We calculate the band gap, formation energy, density and lattice parameter a of 11 crystals of space group I-4m2 that contain sulfur with WC, using SIESTA, and collect the values in the table below.

```
crystal    band gap (eV)  formation energy (eV/atom)  density (g/cm³)  a (Å)
MgZn2S3            2.491                       -1.03             3.35   3.88
MgZn2SeS2          2.035                       -0.95             3.78   3.95
Zn5Se4S            1.434                       -0.62             5.02   3.99
MgCd2SeS2          1.416                       -0.89             4.28   4.17
Cd5Se4S            0.652                       -0.58             5.41   4.30
GeBiSbS4           0.000                       -0.26             5.31   5.54
GaGeBiS4           0.000                       -0.30             5.23   5.43
Hg3TeS2            0.000                       -0.23             7.68   4.36
GeSb2S4            0.000                       -0.30             4.59   5.47
MgCu2SeS2          0.000                       -0.49             4.06   3.87
Hg5Se4S            0.000                       -0.27             7.73   4.35
```

MgCu2SeS2 marks the lower end of the lattice parameter a values with 3.87 Å, and GeBiSbS4 the upper end with 5.54 Å. A higher formation energy tends to go with a larger lattice parameter a in this table. Counter to this tendency, the lattice parameter a of MgCu2SeS2 (3.87 Å) is smaller than that of MgCd2SeS2 (4.17 Å), even though the formation energy of MgCu2SeS2 is higher (-0.49 eV/atom vs -0.89 eV/atom). Averaged over the 3 crystals that contain germanium, the lattice parameter a is 5.48 Å, compared with 4.11 Å for the rest. Some of the crystals here exist only on paper, and calculations like these do not tell which of them can be made.